Crystals of three elements: longitudinal speed of sound, Young's modulus, elastic constant C12 and elastic constant C13 from calculation

The table below lists the longitudinal speed of sound, Young's modulus, elastic constant C12 and elastic constant C13 of 12 crystals of three elements, all calculated with PET-MAD-S 1.6 in UPET.

\begin{tabular}{lrrrrr}
\hline
crystal & structure & longitudinal speed of sound (km/s) & Young's modulus (GPa) & C12 (GPa) & C13 (GPa) \\
\hline
NaAgF2 & P3m1 & 3.7 & 28.7 & 40 & 54.0 \\
NaCuSi & P6\_3/mmc & 4.6 & 44.7 & 85 & 16.6 \\
TiSn3S8 & R-3m & 4.6 & 70.2 & 29 & 23.0 \\
Ba2ZnH6 & I4/mmm & 4.1 & 71.1 & 4 & 25.9 \\
Zn2TeS & P3m1 & 4.3 & 72.5 & 40 & 33.8 \\
SrAgN & P4\_2/mmc & 4.6 & 97.7 & 53 & 31.3 \\
Al3AsP2 & P3m1 & 6.9 & 112.2 & 46 & 36.3 \\
Ga5AsN4 & I-4m2 & 6.3 & 175.4 & 83 & 116.4 \\
TiTaRu2 & P4/mmm & 4.8 & 199.2 & 110 & 121.0 \\
YSc2N3 & P4/mmm & 8.6 & 333.8 & 75 & 72.7 \\
PtRhIr2 & P4mm & 4.8 & 366.6 & 133 & 174.6 \\
ZrWN2 & P-6 & 6.7 & 385.4 & 201 & 171.1 \\
\hline
\end{tabular}

NaCuSi has the lowest elastic constant C13 in the set, 16.6 GPa, while that of PtRhIr2 is the highest, at 174.6 GPa. In most rows, elastic constant C13 and Young's modulus move together: a higher elastic constant C13 usually comes with a higher Young's modulus. The rule does not hold for every pair. NaAgF2 has a higher elastic constant C13 than Ba2ZnH6 (54.0 GPa against 25.9 GPa), yet a lower Young's modulus (28.7 GPa against 71.1 GPa).